## Table of outward shift of the neighbours, maximum shift of a host atom and density of states near the Fermi level for point defects in crystals that contain sulfur

We look at 6 point defects in crystals that contain sulfur in this table. The outward shift of the neighbours, maximum shift of a host atom and density of states near the Fermi level were calculated with r2SCAN, using VASP 6.6.1.

| crystal | crystal structure | defect | mean outward shift of neighbours (Å) | max. shift of a host atom (Å) | DOS within 0.4 eV of the Fermi level (states/eV per atom) |
|---|---|---|---|---|---|
| CuAsS | Pnma | S vacancy, cell of 23 atoms | 0.26 | 0.487 | 0.07 |
| NiSbS | P2_13 | S-on-Sb antisite, cell of 24 atoms | -0.17 | 0.225 | 0.49 |
| GaCuS2 | P4/mmm | S-on-Cu antisite, cell of 32 atoms | 0.04 | 0.320 | 0.31 |
| Co2NiS4 | spinel | S-on-Ni antisite, cell of 28 atoms | 0.18 | 0.212 | 0.55 |
| CsCu4S3 | P4/mmm | Cs vacancy, cell of 31 atoms | 0.00 | 0.035 | 0.56 |
| Zr2CS | P6_3/mmc | C-on-S antisite, cell of 32 atoms | -0.15 | 0.155 | 0.24 |

Of all crystals here, the S vacancy in CuAsS has the largest maximum shift of a host atom: 0.487 Å. The Cs vacancy in CsCu4S3 has the smallest maximum shift of a host atom: 0.035 Å. The density of states near the Fermi level and the maximum shift of a host atom mostly move in opposite directions here. Where the density of states near the Fermi level is higher, the maximum shift of a host atom is usually smaller. The S-on-Sb antisite in NiSbS and the C-on-S antisite in Zr2CS break the pattern. The S-on-Sb antisite in NiSbS has the higher density of states near the Fermi level, at 0.49 states/eV per atom against 0.24 states/eV per atom. Its maximum shift of a host atom, 0.225 Å, is larger than the 0.155 Å of the C-on-S antisite in Zr2CS.